Computed minimum direct gaps for a set of crystals of space group P2

For 6 crystals of space group P2, the minimum direct gaps were calculated with PW91 using GPAW 26.7.0. The results are given in the table below. Structural relaxation had been carried out beforehand with PBE, and those structures were used without change. The values of mean atomic mass were taken from the formulas and were not part of the computed results.

```json
[
  {"crystal": "GaCuW2O8", "minimum direct gap (eV)": 0.530, "mean atomic mass (u)": 52.41},
  {"crystal": "AlAuMo2O8", "minimum direct gap (eV)": 0.554, "mean atomic mass (u)": 45.32},
  {"crystal": "AlAgMo2O8", "minimum direct gap (eV)": 1.055, "mean atomic mass (u)": 37.90},
  {"crystal": "NaAlMo2O8", "minimum direct gap (eV)": 2.350, "mean atomic mass (u)": 30.82},
  {"crystal": "SnSiO4", "minimum direct gap (eV)": 2.677, "mean atomic mass (u)": 35.13},
  {"crystal": "TiSiO4", "minimum direct gap (eV)": 3.864, "mean atomic mass (u)": 23.32}
]
```

Among these crystals, the minimum direct gap reached its maximum of 3.864 eV for TiSiO4 and its minimum of 0.530 eV for GaCuW2O8. When the crystals were compared pairwise, the one with the larger minimum direct gap usually had the lower mean atomic mass. An exception was SnSiO4, whose minimum direct gap of 2.677 eV exceeded the 2.350 eV of NaAlMo2O8, while its mean atomic mass of 35.13 u was higher than the 30.82 u of NaAlMo2O8.

Calculations of this kind do not show whether all of these crystals can be made, and some of them exist only on paper.